### Band gaps across crystals of space group Fmm2 that contain sulfur

Calculations with HSE06 in VASP 6.6.1 supplied the band gaps for the 13 crystals of space group Fmm2 that contain sulfur listed here. Before these calculations, the structures were relaxed with a different method, r2SCAN. Mean atomic masses follow from the chemical formulas and are therefore not computed quantities.

```
crystal,band gap (eV),mean atomic mass (u)
Ag2HgSnTe2S2,0.338,106.80
Tl4Se3S,0.841,135.81
CdAg2SnSe2S2,0.932,83.62
Au2HgSnTe2S2,0.226,129.07
In4TeSe2S,0.390,97.11
ZnAg2GeSe2S2,1.066,71.98
TiZnCu2Se2S2,1.372,57.80
Cu2HgGeTe2S2,0.481,89.95
ZnCu2GeSe2S2,1.170,60.90
GaCd2AgSe2S2,1.789,78.06
Na2HgSnTe2S2,0.724,85.58
Tl4SeS3,1.133,124.08
K2HgSnTe2S2,0.641,89.60
```

Broadly speaking, mean atomic mass and band gap move in opposite directions in this table. One departure from the rule concerns Tl4Se3S and In4TeSe2S. Although Tl4Se3S has the higher mean atomic mass (135.81 u, compared with 97.11 u), its band gap of 0.841 eV is larger than the 0.390 eV of In4TeSe2S. A further departure from the trend concerns Tl4SeS3 and Na2HgSnTe2S2. Although the mean atomic mass of Tl4SeS3 is higher, at 124.08 u compared with 85.58 u, its band gap is larger, with 1.133 eV against 0.724 eV for Na2HgSnTe2S2. Whether all of these crystals can be prepared is not something these calculations can settle, and several of them have so far existed only in theory.